## Crystals that contain fluorine: band gap and maximum atomic spin moment

We calculated the band gap and maximum atomic spin moment of 7 crystals that contain fluorine. The method was PBE0, and the program was VASP. The atomic positions and cell shapes were taken from a prior PBE relaxation. The mean atomic mass is derived from the formula of each crystal. It is not an output of the calculations.

| crystal | structure | mean atomic mass (u) | band gap (eV) | max. spin moment of an atom (μB) |
|---|---|---|---|---|
| NaMn7O7F | P3m1 | 33.66 | 0.770 | 4.6 |
| LiFeF4 | I4_1/amd | 23.13 | 5.108 | 4.4 |
| K2MgCrF6 | I4/mmm | 26.85 | 5.204 | 3.8 |
| LiCoF4 | I4_1/amd | 23.64 | 4.588 | 3.2 |
| CoNiF4 | Cmmm | 32.27 | 5.487 | 2.8 |
| KNiF3 | cubic perovskite | 30.96 | 6.012 | 1.8 |
| K2NiF4 | I4/mmm | 30.41 | 7.137 | 1.8 |

Splitting the table helps here. The 3 crystals that contain nickel average 2.1 μB in maximum atomic spin moment, and the rest average 4.0 μB. In this table, the maximum atomic spin moment mostly falls as the band gap rises. A few crystals may depart from this. Compare LiFeF4 with LiCoF4. The band gap is 5.108 eV for LiFeF4 and 4.588 eV for LiCoF4. The maximum atomic spin moment, however, is 4.4 μB for LiFeF4 and 3.2 μB for LiCoF4, so that of LiFeF4 is larger.